**Ionisation energy and band gap for a set of films that contain oxygen**

Listed below are the ionisation energy and band gap of 14 films that contain oxygen, as calculated with PBE+D3(BJ) in SIESTA. Before these calculations, the crystal structures had been relaxed with PBE.

```
crystal	crystal structure	film	ionisation energy (eV)	band gap (eV)
SiGeN2O(010)	Cm	4.5 Å	6.20	0.55
MgAlInO4(11-20)	R3m	5.0 Å	5.49	1.61
K4I2O(100)	I4/mmm	10.7 Å	2.72	1.45
GeO2(100)	rutile	6.7 Å	8.21	2.04
MgGeO3(001)	C2/c	10.3 Å	6.46	2.09
LaAgO2(11-20)	P6_3/mmc	9.6 Å	3.89	2.39
Mg3ZnO4(110)	P4/mmm	4.3 Å	4.90	2.54
Mg2ZnCdO4(11-20)	R3m	4.7 Å	5.02	1.15
LaLuO3(001)	Pnma	8.7 Å	4.98	3.30
CdSO4(100)	Pmn2_1	13.1 Å	7.33	2.71
Ga2O3(110)	C2/m	9.0 Å	6.77	1.81
SiGeO4(100)	P2_1	13.2 Å	6.82	1.03
MgZnO2(100)	Pmn2_1	8.3 Å	5.63	2.25
AlGaCu2O4(11-20)	P-3m1	5.9 Å	5.00	1.07
```

Between ionisation energy and band gap there is no evident trend across the listed crystals. For Mg2ZnCdO4(11-20) the ionisation energy is 5.02 eV, for LaLuO3(001) it is 4.98 eV, almost the same. The band gap differs clearly, with 1.15 eV for Mg2ZnCdO4(11-20) and 3.30 eV for LaLuO3(001).

The highest ionisation energy in the table belongs to GeO2(100), at 8.21 eV, and the lowest to K4I2O(100), at 2.72 eV. For the crystals that contain germanium, 4 in number, the mean ionisation energy is 6.92 eV. The rest come to 5.17 eV.